The table below lists the work function, surface energy and band gap of 11 films with (100) faces that contain arsenic, as calculated with PBEsol in Quantum ESPRESSO.

```
crystal          crystal structure    film  work function (eV)  surface energy (J/m²)  band gap (eV)
LiMgAs(100)                 P4/nmm  11.8 Å                3.68                  0.856          0.000
SrAu2As2(100)               P4/nmm   9.0 Å                4.28                  0.660          0.000
NiAs2(100)                    Pnnm   4.7 Å                4.84                  1.589          0.000
Ga5SbAs2P2(100)              I-4m2   6.0 Å                4.72                  0.745          0.000
LaNi2As2(100)               P4/nmm   8.4 Å                4.04                  1.160          0.000
SrPd2As2(100)               I4/mmm   8.7 Å                3.97                  0.887          0.000
SrRu2As2(100)               I4/mmm   6.3 Å                4.03                  1.562          0.000
Ga2InSb2As(100)              I-4m2   8.3 Å                4.43                  0.423          0.000
VZn2BAs4(100)                  I-4  13.4 Å                4.67                  0.960          0.000
AlGa4As5(100)                  I-4   4.5 Å                4.63                  1.099          0.000
BaPd2As2(100)               I4/mmm   4.5 Å                3.46                  0.717          0.000
```

The surface energy ranged from 0.423 J/m² for Ga2InSb2As(100) to 1.589 J/m² for NiAs2(100). Within this table, the work function showed no consistent dependence on the surface energy.